### Table of ionisation energy, electron affinity and band gap for films with (10-11) faces

Calculations with PBE in GPAW 26.7.0 gave the ionisation energy, electron affinity and band gap of 10 films with (10-11) faces, which the table reports. The structures used here come from a prior relaxation with PBEsol.

\begin{tabular}{lrrrrr}
\hline
crystal & crystal structure & film & ionisation energy (eV) & electron affinity (eV) & band gap (eV) \\
\hline
TeS2(10-11) & – & 10 Å, S at the surface & 5.4 & 5.0 & 0.345 \\
Ga2O3(10-11) & R-3c & 6.2 Å & 7.8 & 5.0 & 2.849 \\
TiZnO3(10-11) & R-3 & 8.4 Å & 6.7 & 3.9 & 2.789 \\
AlGaO3(10-11) & R-3 & 8.1 Å & 7.2 & 4.4 & 2.834 \\
GaInO3(10-11) & R-3 & 8.6 Å & 6.4 & 5.1 & 1.300 \\
Ge(10-11) & P6\_3/mmc & 7.7 Å, H-capped & 4.4 & 3.3 & 1.045 \\
BaGe3(10-11) & P6\_3/mmc & 3.8 Å & 3.7 & 3.1 & 0.541 \\
SiSn(10-11) & R-3m & 3.6 Å, H-capped & 5.1 & 3.5 & 1.636 \\
TeSe2(10-11) & – & 10 Å, Se at the surface & 5.0 & 4.7 & 0.236 \\
TiO2(10-11) & P6\_222 & 7.8 Å & 7.9 & 4.5 & 3.349 \\
\hline
\end{tabular}

Crystals with a larger band gap tend to have a higher ionisation energy. The tendency does not hold for Ge(10-11) compared with TeS2(10-11). Although the band gap of Ge(10-11) is larger, at 1.045 eV against 0.345 eV, its ionisation energy of 4.4 eV is lower than the 5.4 eV of TeS2(10-11).

Likewise, BaGe3(10-11) has a larger band gap than TeSe2(10-11) (0.541 eV against 0.236 eV) and still shows a lower ionisation energy (3.7 eV against 5.0 eV). For the 5 crystals that contain oxygen, the mean band gap is 2.624 eV. The remaining entries average 0.761 eV.